For 10 crystals of four elements, I ran PET-OMat-S calculations in UPET and collected the mean nearest-neighbour distance, Young's modulus, elastic constant C44 and longitudinal speed of sound in the table below.

```
crystal              mean nearest-neighbour distance (Å)  Young's modulus (GPa)  C44 (GPa)  longitudinal speed of sound (km/s)
TiTaVC3 (I4mm)                                     2.104                  453.2        160                               7.821
YScIn2N4 (I-4m2)                                   2.286                  232.8        110                               6.550
Ti3Pd3Si2Ge (P-62m)                                2.527                  160.4         85                               5.755
Sc2Ga3InN6 (P31m)                                  2.010                  163.1         52                               6.605
CoNiPtSi3 (R3m)                                    2.324                   49.7         47                               4.651
MgSnPbS3 (P3m1)                                    2.801                   73.8         40                               4.250
AlHgSbS (R3m)                                      2.485                   55.4         21                               3.614
NaSbSeS (R3m)                                      2.855                   53.1         19                               3.930
BaSrPCl (P4/mmm)                                   3.173                   52.1         14                               4.087
Cd5Hg3Se4S4 (R3m)                                  2.621                   42.8         14                               3.394
```

There is a tendency for the elastic constant C44 to be higher where the longitudinal speed of sound is higher. BaSrPCl has a higher longitudinal speed of sound than AlHgSbS (4.087 km/s vs. 3.614 km/s), yet the elastic constant C44 of BaSrPCl is lower: 14 GPa vs. 21 GPa. For the 4 crystals that contain sulfur, the mean elastic constant C44 comes to 24 GPa, compared with 78 GPa for all other entries.